For each of 10 crystals that contain titanium, the table gives mean nearest-neighbour distance, density and density of states near the Fermi level. These are PBEsol results obtained with Quantum ESPRESSO.

```json
[
  {"crystal": "TiH2 (fluorite)", "mean nearest-neighbour distance (Å)": 1.895, "density (g/cm³)": 3.954, "DOS within 0.2 eV of the Fermi level (states/eV per atom)": 0.6},
  {"crystal": "Ti2NClF2 (Pmmm)", "mean nearest-neighbour distance (Å)": 2.066, "density (g/cm³)": 3.836, "DOS within 0.2 eV of the Fermi level (states/eV per atom)": 0.4},
  {"crystal": "HfTi2N3 (Immm)", "mean nearest-neighbour distance (Å)": 2.125, "density (g/cm³)": 8.682, "DOS within 0.2 eV of the Fermi level (states/eV per atom)": 0.4},
  {"crystal": "HfTi3Al2C2 (P3m1)", "mean nearest-neighbour distance (Å)": 2.310, "density (g/cm³)": 5.798, "DOS within 0.2 eV of the Fermi level (states/eV per atom)": 0.3},
  {"crystal": "LaYTi2S6 (Fm-3m)", "mean nearest-neighbour distance (Å)": 2.507, "density (g/cm³)": 4.316, "DOS within 0.2 eV of the Fermi level (states/eV per atom)": 0.4},
  {"crystal": "Ti2VSi4Ge2 (C222)", "mean nearest-neighbour distance (Å)": 2.544, "density (g/cm³)": 5.372, "DOS within 0.2 eV of the Fermi level (states/eV per atom)": 0.4},
  {"crystal": "ZrTiSi2Ge2 (F222)", "mean nearest-neighbour distance (Å)": 2.627, "density (g/cm³)": 5.951, "DOS within 0.2 eV of the Fermi level (states/eV per atom)": 0.4},
  {"crystal": "Ti2CuRu (P4/mmm)", "mean nearest-neighbour distance (Å)": 2.629, "density (g/cm³)": 7.707, "DOS within 0.2 eV of the Fermi level (states/eV per atom)": 0.9},
  {"crystal": "TiTaNbRu3 (P4mm)", "mean nearest-neighbour distance (Å)": 2.654, "density (g/cm³)": 11.502, "DOS within 0.2 eV of the Fermi level (states/eV per atom)": 0.8},
  {"crystal": "TiAl2 (Cmcm)", "mean nearest-neighbour distance (Å)": 2.720, "density (g/cm³)": 3.567, "DOS within 0.2 eV of the Fermi level (states/eV per atom)": 0.7}
]
```

Of the crystals listed, TiTaNbRu3 has the highest density and TiAl2 the lowest. In this table, density does not follow mean nearest-neighbour distance in any clear way. Similar mean nearest-neighbour distance, different density: ZrTiSi2Ge2 (2.627 Å, 5.951 g/cm³) and TiTaNbRu3 (2.654 Å, 11.502 g/cm³).